## Formation energy and mean nearest-neighbour distance of crystals of space group Cmmm

Calculated with AM05 in SIESTA: formation energy and mean nearest-neighbour distance of 16 crystals of space group Cmmm.

\begin{tabular}{lrr}
\hline
crystal & formation energy (eV/atom) & mean nearest-neighbour distance (Å) \\
\hline
Ca3CdF8 & -3.60 & 2.359 \\
FeNi2 & -0.06 & 2.458 \\
AlIn3Pt2 & -0.49 & 2.654 \\
Cd2PbS3 & -0.33 & 2.623 \\
ZnCd3Te4 & -0.18 & 2.846 \\
ZnCd3Se4 & -0.44 & 2.659 \\
AlIn3Pd2 & -0.39 & 2.654 \\
Ca3BeF8 & -3.57 & 2.103 \\
CaCd2S3 & -0.83 & 2.595 \\
TaNbO4 & -2.60 & 2.014 \\
Mg3ZnO4 & -2.43 & 2.116 \\
NbWO4 & -2.23 & 1.993 \\
SrLa & 0.12 & 3.742 \\
SrCd2S3 & -0.92 & 2.617 \\
SrCaPd4P4 & -0.93 & 2.494 \\
TaBiSe4 & -0.31 & 2.606 \\
\hline
\end{tabular}

Sorting by formation energy brings out a trend. A higher formation energy generally means a larger mean nearest-neighbour distance. Against the trend, FeNi2 has a higher formation energy than AlIn3Pt2, -0.06 eV/atom against -0.49 eV/atom, and a mean nearest-neighbour distance that is smaller, 2.458 Å against 2.654 Å. The same break shows for NbWO4 against Ca3CdF8. With the higher formation energy, -2.23 eV/atom against -3.60 eV/atom, NbWO4 still has a mean nearest-neighbour distance that is smaller, 1.993 Å against 2.359 Å. 3.742 Å for SrLa is the largest mean nearest-neighbour distance listed. The smallest is 1.993 Å, for NbWO4.